Calculations with PBE in VASP were carried out for 7 crystals of space group P6/mmm, and the resulting density, degree of spin polarisation near the Fermi level, density of states near the Fermi level and mean nearest-neighbour distance are tabulated below.

| crystal | density (g/cm³) | degree of spin polarisation (%) | DOS within 0.2 eV of the Fermi level (states/eV per atom) | mean nearest-neighbour distance (Å) |
|---|---|---|---|---|
| NdPt5 | 16.521 | 58 | 1.726 | 2.779 |
| PrHg2 | 11.648 | 79 | 1.909 | 3.104 |
| HfAl2Co3 | 8.286 | 36 | 0.833 | 2.452 |
| YCo5 | 7.726 | 79 | 1.592 | 2.497 |
| LaFe3Sn2 | 7.720 | 20 | 0.989 | 2.771 |
| TiGa2 | 6.491 | 37 | 0.853 | 2.640 |
| MgFeB4 | 3.978 | 1 | 0.428 | 1.953 |

A tendency can be seen in the table: where the density of states near the Fermi level is higher, the mean nearest-neighbour distance is usually larger too. An exception to this is found in YCo5 and LaFe3Sn2. The density of states near the Fermi level of YCo5 is higher (1.592 states/eV per atom against 0.989 states/eV per atom), yet its mean nearest-neighbour distance is smaller, at 2.497 Å compared with 2.771 Å. The mean nearest-neighbour distance ranges from 1.953 Å for MgFeB4 to 3.104 Å for PrHg2.